## Net spin moment per atom and band gap on the k-point mesh for crystals of space group C2/m

Calculated values of net spin moment per atom and band gap on the k-point mesh for 9 crystals of space group C2/m follow. Method: r2SCAN. Program: VASP 6.6.1. The structures used here are those relaxed with PBE+U. A gap below 0.1 eV counts as zero.

| crystal | net moment per atom (μB) | gap on the k-point mesh (eV) |
|---|---|---|
| Li3Fe2CoO6 | 0.000 | 1.2 |
| Hf2FeAgF11 | 0.267 | 1.1 |
| VAl2Fe3O8 | 0.206 | 0.0 |
| Cs3Mn8O17 | 0.893 | 0.0 |
| KCrW2O8 | 0.250 | 2.6 |
| Li3Co4SnO8 | 0.313 | 0.0 |
| V2CrFeO8 | 0.167 | 1.1 |
| Rb6Mn2O5 | 0.000 | 0.4 |
| Mg4FeO5 | 0.000 | 0.0 |

In this table, the band gap on the k-point mesh does not follow the net spin moment per atom in any clear way.

Calculations of this kind do not show whether all of these crystals can be made. Some exist only on paper.